This table gathers calculated Fermi velocity and volume per atom for 11 crystals that contain ruthenium. The calculations were done in VASP 6.6.1 with LDA.

\begin{tabular}{lrr}
\hline
crystal & mean Fermi velocity (×10⁵ m/s) & volume per atom (Å³) \\
\hline
Ru2AsO (Pmm2) & 2.234 & 12.6 \\
RuSe2 (CdI2 type) & 3.053 & 18.3 \\
TaCuRu2 (Heusler) & 3.165 & 13.7 \\
RuSi (rock salt) & 3.650 & 14.0 \\
TiAlRu2 (P4/mmm) & 3.962 & 13.4 \\
RhRu (P3m1) & 4.883 & 13.2 \\
Ru2BC (R-3m) & 4.956 & 9.7 \\
RuMo (P4/mmm) & 6.184 & 14.1 \\
PtRu3 (Cu3Au type) & 6.285 & 13.5 \\
Ga2PtRu (P4/mmm) & 7.455 & 13.6 \\
Al2Ru (antifluorite) & 7.832 & 16.1 \\
\hline
\end{tabular}

The Fermi velocity spans from 2.234 ×10⁵ m/s for Ru2AsO to 7.832 ×10⁵ m/s for Al2Ru. Sorting by volume per atom leaves the Fermi velocity without a clear pattern. With volumes per atom of 13.4 Å³ and 13.5 Å³, TiAlRu2 and PtRu3 are nearly alike in this respect, yet the Fermi velocity of TiAlRu2 is 3.962 ×10⁵ m/s and that of PtRu3 is 6.285 ×10⁵ m/s.